Table of minimum direct gaps for crystals that contain lead

The table below lists minimum direct gaps for 7 crystals that contain lead. These are calculated values, obtained with DD-RSH-CAM using VASP. For the structures themselves, a relaxation with HSE06 was done first, and these calculations start from it. Unlike the other columns, the mean atomic mass does not depend on the calculations. It is given by the formula.

| crystal | mean atomic mass (u) | minimum direct gap (eV) |
|---|---|---|
| Sr2PbO4 (I4/mmm) | 63.78 | 4.297 |
| TiPbS3 (P4mm) | 70.25 | 1.577 |
| PbTiO3 (P4mm) | 60.61 | 4.482 |
| Ca2PbO4 (I4/mmm) | 50.19 | 4.396 |
| SnPb3O4 (I4mm) | 100.54 | 3.064 |
| Li8SnPbO8 (Amm2) | 28.30 | 5.237 |
| GePb3O4 (I4mm) | 94.78 | 3.159 |

On the whole, the minimum direct gap goes down as the mean atomic mass goes up: where the mean atomic mass is higher, the minimum direct gap is usually smaller. An example that does not fit is PbTiO3 against Ca2PbO4: 60.61 u against 50.19 u in mean atomic mass, but 4.482 eV against 4.396 eV in minimum direct gap, so the minimum direct gap of PbTiO3 is larger.